I calculated the mean nearest-neighbour distance, density and bulk modulus of 11 crystals that contain bismuth with PBEsol in the unnamed code, and the results are in the table below.

```
crystal      structure  mean nearest-neighbour distance (Å)  density (g/cm³)  bulk modulus (GPa)
Cd2BiSbO6           R3                               2.0915             7.94               118.6
CdBiO3              R3                               2.1784             8.55               111.8
In4BiAs3         P-43m                               2.6863             6.09                49.1
In2BiAs          P-4m2                               2.7308             6.50                43.8
In4Bi3As         P-43m                               2.7704             6.83                39.4
PtBi         NiAs type                               2.8055            14.83               122.8
InBi       zinc blende                               2.9102             7.08                35.8
Sn3Bi            I-42d                               3.0493             8.27                54.9
ThBi         NiAs type                               3.2406            10.80                71.7
ThBi              Imma                               3.3082            12.44                73.5
ThBi         CsCl type                               3.3657            12.48                82.1
```

Of all the crystals here, PtBi has the highest density (14.83 g/cm³), while In4BiAs3 has the lowest (6.09 g/cm³). Crystals with a higher density mostly have a higher bulk modulus as well. Compare InBi and In4BiAs3: the density is higher for InBi (7.08 g/cm³, against 6.09 g/cm³), but the bulk modulus is lower (35.8 GPa, against 49.1 GPa). A further case is ThBi (NiAs type) compared with Cd2BiSbO6. Their density values are 10.80 g/cm³ and 7.94 g/cm³, so the higher density belongs to ThBi (NiAs type), while their bulk modulus values are 71.7 GPa and 118.6 GPa, which means the bulk modulus of ThBi (NiAs type) is lower. The 4 crystals that contain indium have a mean density of 6.62 g/cm³, the others one of 10.76 g/cm³.